### Calculated bulk modulus, Young's modulus, density and elastic constant C13 for crystals that contain oxygen

Below are the bulk modulus, Young's modulus, density and elastic constant C13 of 13 crystals that contain oxygen. The calculations used PET-MAD-S 1.6 as implemented in UPET.

| crystal | structure | bulk modulus (GPa) | Young's modulus (GPa) | density (g/cm³) | C13 (GPa) |
|---|---|---|---|---|---|
| RuWO4 | P-42_1m | 238.9 | 259 | 8.9 | 183 |
| LiTaO3 | R3c | 126.8 | 216 | 7.5 | 81 |
| Ba2ZrHfO6 | P4/mmm | 157.4 | 254 | 7.2 | 74 |
| Li2WPbO6 | P4/m | 134.7 | 153 | 6.9 | 57 |
| GaInO3 | R3 | 160.2 | 197 | 6.7 | 78 |
| YGaIn2O6 | R3 | 167.0 | 178 | 6.6 | 105 |
| InCuO2 | R-3m | 134.2 | 100 | 6.4 | 110 |
| Ra2SrP2O8 | R-3m | 70.0 | 62 | 6.1 | 41 |
| Li2WSiO6 | P4/m | 181.4 | 321 | 5.7 | 80 |
| LaLuV2O8 | I-4m2 | 116.8 | 106 | 5.4 | 72 |
| SrMoGeO6 | P312 | 109.9 | 116 | 4.9 | 60 |
| SiO2 | P4_2/mnm | 288.9 | 530 | 4.3 | 187 |
| Li8GeO6 | P6_3cm | 81.5 | 137 | 2.7 | 46 |

Of all entries, SiO2 has the highest elastic constant C13 (187 GPa) and Ra2SrP2O8 the lowest elastic constant C13 (41 GPa). There is a tendency for the elastic constant C13 to be higher when the bulk modulus is higher. The tendency does not hold for Ba2ZrHfO6 and LiTaO3. Although Ba2ZrHfO6 has a higher bulk modulus (157.4 GPa against 126.8 GPa), its elastic constant C13 of 74 GPa is lower than the 81 GPa of LiTaO3.